Crystals that contain tin: volume per atom, bulk modulus, elastic constant C33 and band gap

This entry lists 12 crystals that contain tin together with their volume per atom, bulk modulus, elastic constant C33 and band gap, which I obtained from PBEsol calculations in GPAW.

| crystal | volume per atom (Å³) | bulk modulus (GPa) | C33 (GPa) | band gap (eV) |
|---|---|---|---|---|
| Si2SnC (I-42d) | 16.72 | 115 | 156.1 | 0.00 |
| SnPb2Se3 (P-3m1) | 27.59 | 53 | 77.5 | 0.00 |
| ZnSnSb2 (I-42d) | 30.82 | 48 | 70.9 | 0.00 |
| SiGeSn2O8 (I-4) | 10.08 | 200 | 221.4 | 1.61 |
| Si5Sn (P3m1) | 22.22 | 80 | 168.1 | 0.00 |
| SiGe2Sn (P-4m2) | 24.71 | 64 | 104.0 | 0.00 |
| Be2GeSnP4 (I-4) | 18.47 | 84 | 140.7 | 0.78 |
| Na2CdSnTe4 (I-42m) | 29.76 | 24 | 59.5 | 0.20 |
| CoNiSn2 (P4/mmm) | 15.15 | 139 | 183.6 | 0.00 |
| Zn2GeSnP4 (I-4) | 21.01 | 78 | 120.0 | 1.01 |
| RbSn2AsBr2 (P-6m2) | 31.04 | 31 | 62.2 | 0.00 |
| SnPbTe2 (R-3m) | 32.06 | 46 | 68.5 | 0.20 |

- As a rule, a higher bulk modulus goes with a higher elastic constant C33 in this table.
- Compare Si2SnC with Si5Sn: the first has the higher bulk modulus (115 GPa against 80 GPa) and still the lower elastic constant C33 (156.1 GPa against 168.1 GPa).
- Mean elastic constant C33: 162.4 GPa over the 4 crystals that contain silicon, 97.9 GPa over the rest.